## Minimum direct gaps in crystals that contain cadmium

The table holds calculated minimum direct gaps. It covers 14 crystals that contain cadmium. The calculations used r2SCAN in VASP. Before these calculations, the structures were relaxed with PBE. Unlike the other columns, the mean atomic mass follows from the formula.

| crystal | minimum direct gap (eV) | mean atomic mass (u) |
|---|---|---|
| CdPbTe2 (R3m) | 1.42 | 144 |
| ZnCd2Te3 (P6_3mc) | 1.09 | 112 |
| ZnCdTeSe (P3m1) | 0.53 | 96 |
| Zn2CdHgSe4 (P3m1) | 0.48 | 95 |
| ZnCd3Se4 (P-43m) | 1.09 | 90 |
| BaCd2P2 (P-3m1) | 1.20 | 85 |
| Cd2SeS (P-4m2) | 1.15 | 84 |
| Cd5Se2S3 (R3m) | 1.08 | 82 |
| Zn2Cd3SeS4 (R3m) | 1.06 | 68 |
| Mg2Cd4TeS5 (P3m1) | 0.75 | 66 |
| MgCdSn2O4 (Amm2) | 1.03 | 55 |
| Zn3CdO4 (Cm) | 0.72 | 47 |
| Cd2SeSO8 (Pm) | 3.07 | 39 |
| Mg2Zn3CdO6 (P3m1) | 1.76 | 38 |

The minimum direct gap ranges from 0.48 eV for Zn2CdHgSe4 to 3.07 eV for Cd2SeSO8. No consistent relation between the mean atomic mass and the minimum direct gap appears in this set. The mean minimum direct gap is 1.65 eV for the 4 crystals that contain oxygen, and 0.98 eV for the rest.